This table gives calculated band gap and maximum atomic spin moment for 15 crystals that contain nickel. The method is r2SCAN+rVV10, and the program is the unnamed code. The geometries are those obtained by relaxing each crystal with r2SCAN. Unlike the other columns, the mean atomic mass comes from the chemical formula, not from the calculations.

| crystal | structure | mean atomic mass (u) | band gap (eV) | max. spin moment of an atom (μB) |
|---|---|---|---|---|
| Ni4PdPt2 | R3m | 104.5 | 0.00 | 1.085 |
| Co2Ni4Pt3 | C2/m | 104.2 | 0.00 | 2.123 |
| FeCoNi4Pt3 | Cm | 103.9 | 0.00 | 3.274 |
| MnFeNi3Pd3 | Pmmm | 75.8 | 0.00 | 3.986 |
| FeCo8Ni3 | P-31m | 58.6 | 0.00 | 2.844 |
| FeCo4Ni4 | I4/mmm | 58.5 | 0.00 | 2.997 |
| Fe6Co5Ni | Cmmm | 57.4 | 0.00 | 3.097 |
| In2NiF4 | I4/mmm | 52.0 | 2.13 | 1.718 |
| NiWO4 | P2/c | 51.1 | 1.70 | 1.646 |
| Ni2GeO4F2 | Pnma | 32.4 | 0.21 | 0.891 |
| Ti2CoNiO6 | R3 | 30.9 | 1.40 | 2.515 |
| TiNiO3 | R-3 | 30.9 | 2.16 | 1.627 |
| Ti2MnNiO6 | R3 | 30.5 | 1.27 | 3.996 |
| MnNiF6 | R-3 | 28.5 | 1.88 | 2.651 |
| Mg4NiO5 | C2/m | 23.6 | 3.05 | 1.665 |

A mean band gap of 0.00 eV holds for the 5 crystals that contain iron, against 1.38 eV for the rest. The band gap and the mean atomic mass tend to move in opposite directions: a larger band gap usually comes with a lower mean atomic mass. The tendency does not hold for In2NiF4 and Ti2MnNiO6. The band gap of In2NiF4 is larger (2.13 eV against 1.27 eV), but its mean atomic mass is higher (52.0 u against 30.5 u).